**Calculated band gap and Poisson's ratio for crystals that contain potassium**

I ran PBEsol calculations in VASP 6.6.1 for 9 crystals that contain potassium, and the table collects the resulting band gap and Poisson's ratio.

```
crystal	structure	band gap (eV)	Poisson's ratio
K2MgF4	I4/mmm	6.58	0.2683
Rb2KVO8	I-42m	1.10	0.3154
K2Li2SeS	Imma	2.82	0.2401
KNaSe	P4/nmm	2.00	0.2763
KNa3	Fm-3m	0.00	0.3474
K3Cu3Sb2	R-3m	1.16	0.2869
KMnP	P4/nmm	0.00	0.2113
K3NaMg4Sb4	I4mm	1.17	0.2524
KNa2Bi	Heusler	0.00	0.2266
```

The Poisson's ratios range from 0.2113 for KMnP up to 0.3474 for KNa3. Knowing the Poisson's ratio of a crystal in this table does not help much in guessing its band gap.